Below are the volume per atom, Fermi velocity and density for 8 crystals that contain germanium, calculated with PBE as implemented in GPAW.

| crystal | structure | volume per atom (Å³) | mean Fermi velocity (×10⁵ m/s) | density (g/cm³) |
|---|---|---|---|---|
| Ge3Pb | R3m | 28.451 | 6.126 | 6.2 |
| GeSb | rock salt | 24.523 | 13.995 | 6.6 |
| ZrGe | NiAs type | 21.506 | 3.956 | 6.3 |
| CdAg2Ge | Heusler | 19.256 | 9.491 | 8.6 |
| TiMoGe | R3m | 17.772 | 2.970 | 6.7 |
| NbGe2B | R3m | 15.569 | 6.495 | 6.6 |
| RhGe | CsCl type | 14.649 | 3.351 | 9.9 |
| Fe3Ge | Fm-3m | 11.822 | 3.073 | 8.4 |

The density is highest for RhGe, at 9.9 g/cm³, and lowest for Ge3Pb, at 6.2 g/cm³. As a rough rule in this table, the volume per atom is smaller for crystals whose density is higher, although not every pair follows it. The trend breaks for CdAg2Ge relative to NbGe2B, where a higher density (8.6 g/cm³ rather than 6.6 g/cm³) comes with a volume per atom that is larger, namely 19.256 Å³ rather than 15.569 Å³. Compared with NbGe2B, the crystal CdAg2Ge has more volume per atom, yet it is denser. This comes down to atomic mass: the mean is 100.19 u for CdAg2Ge and 62.24 u for NbGe2B, and because density is mean atomic mass divided by volume per atom, the heavier atoms more than make up for the larger volume. GeSb and TiMoGe have nearly the same density (6.6 g/cm³ and 6.7 g/cm³), yet their volume per atom differs clearly, at 24.523 Å³ and 17.772 Å³.